We calculated the maximum atomic spin moment and density of states near the Fermi level of 17 platinum-doped crystals with PBEsol in the unnamed code, and the table collects the results.

| crystal | crystal structure | defect | max. spin moment of an atom (μB) | DOS within 0.4 eV of the Fermi level (states/eV per atom) |
|---|---|---|---|---|
| Cr2CuS4 | spinel | Pt-doped, cell of 28 atoms | 2.45 | 0.351 |
| MnPd | CsCl type | Pt-doped, cell of 32 atoms | 3.85 | 0.644 |
| TiAu2 | I4/mmm | Pt-doped, cell of 27 atoms | 0.29 | 0.689 |
| CrIr3 | Cu3Au type | Pt-doped, cell of 32 atoms | 1.74 | 0.755 |
| MnNi | CsCl type | Pt-doped, cell of 32 atoms | 3.36 | 0.801 |
| Co3W | P6_3/mmc | Pt-doped, cell of 24 atoms | 0.36 | 0.827 |
| Fe2Co3Ni3 | P-4m2 | Pt-doped, cell of 32 atoms | 2.71 | 0.874 |
| Co | hcp | Pt-doped, cell of 36 atoms | 1.69 | 0.953 |
| CoNiCu4 | R-3m | Pt-doped, cell of 24 atoms | 1.48 | 1.050 |
| LaNi5 | P6/mmm | Pt-doped, cell of 36 atoms | 0.34 | 1.073 |
| FeCo2Si | Heusler | Pt-doped, cell of 32 atoms | 2.72 | 1.099 |
| FeCo4Ni4 | I4/mmm | Pt-doped, cell of 27 atoms | 2.62 | 1.102 |
| MgCo2 | P6_3/mmc | Pt-doped, cell of 36 atoms | 1.36 | 1.107 |
| InNi3 | Cu3Au type | Pt-doped, cell of 32 atoms | 0.27 | 1.127 |
| MnNi3 | Cu3Au type | Pt-doped, cell of 32 atoms | 3.08 | 1.134 |
| FeCo3 | P4/mmm | Pt-doped, cell of 32 atoms | 2.49 | 1.196 |
| Mn2Fe2Co | I4mm | Pt-doped, cell of 25 atoms | 2.41 | 1.206 |

No clear link between density of states near the Fermi level and maximum atomic spin moment can be seen in these values. With densities of states near the Fermi level of 1.127 states/eV per atom and 1.134 states/eV per atom, Pt-doped InNi3 and Pt-doped MnNi3 are almost equal in this respect. Their maximum atomic spin moments, 0.27 μB and 3.08 μB, are not. Of the crystals listed, 9 contain cobalt. Their mean density of states near the Fermi level is 1.046 states/eV per atom, compared with 0.822 states/eV per atom for the others. Pt-doped Mn2Fe2Co has the highest density of states near the Fermi level in the table, 1.206 states/eV per atom, and Pt-doped Cr2CuS4 the lowest, 0.351 states/eV per atom.